The table below lists the minimum direct gap, ionisation energy and surface energy of 14 films with (100) faces, all calculated with PBE in CP2K 2026.2.

| crystal | crystal structure | film | minimum direct gap (eV) | ionisation energy (eV) | surface energy (J/m²) |
|---|---|---|---|---|---|
| TiO2(100) | Pbcn | 9.2 Å | 2.32 | 7.7 | 1.122 |
| NbVO5(100) | Pmn2_1 | 5.6 Å | 2.17 | 7.3 | 0.399 |
| YTaO4(100) | I-4m2 | 4.0 Å | 4.75 | 7.0 | 0.556 |
| LaNbSi2O8(100) | I-4m2 | 10.4 Å | 2.37 | 7.0 | 0.363 |
| K5Br2Cl3(100) | C2/m | 19.9 Å | 3.75 | 6.2 | 0.305 |
| SrBiBrO2(100) | Cmcm | 11.7 Å | 1.43 | 5.9 | 0.812 |
| GaAlN2(100) | Pmn2_1 | 9.5 Å | 2.35 | 5.9 | 1.926 |
| SrCaTi2O6(100) | I-42m | 5.5 Å | 3.18 | 5.6 | 0.780 |
| ZnCd4Te5(100) | Imm2 | 9.2 Å | 1.56 | 5.3 | 0.192 |
| Ba4In2Te2S5(100) | P4/mbm | 8.5 Å | 2.08 | 4.9 | 0.371 |
| MgSiN2(100) | Pna2_1 | 13.3 Å | 2.28 | 4.8 | 1.946 |
| Pb3TeSe2(100) | Immm | 9.6 Å | 0.76 | 4.6 | 0.203 |
| ZrSe2(100) | Pca2_1 | 10.0 Å | 0.96 | 4.2 | 0.675 |
| CaHfTeO2(100) | I4mm | 7.6 Å | 1.25 | 3.0 | 0.564 |

Across the table, the ionisation energy ranges from 3.0 eV for CaHfTeO2(100) to 7.7 eV for TiO2(100). Crystals with a larger minimum direct gap tend to have a higher ionisation energy as well. An exception is SrCaTi2O6(100): its minimum direct gap (3.18 eV) is larger than that of NbVO5(100) (2.17 eV), yet its ionisation energy, 5.6 eV, is lower than that of NbVO5(100) (7.3 eV). The tendency is also broken by K5Br2Cl3(100) and TiO2(100), since K5Br2Cl3(100), despite its larger minimum direct gap (3.75 eV, compared with 2.32 eV for TiO2(100)), has an ionisation energy of 6.2 eV, which is lower than the 7.7 eV of TiO2(100). A similar minimum direct gap does not guarantee a similar ionisation energy: TiO2(100) and MgSiN2(100) have 2.32 eV and 2.28 eV, respectively, but 7.7 eV and 4.8 eV.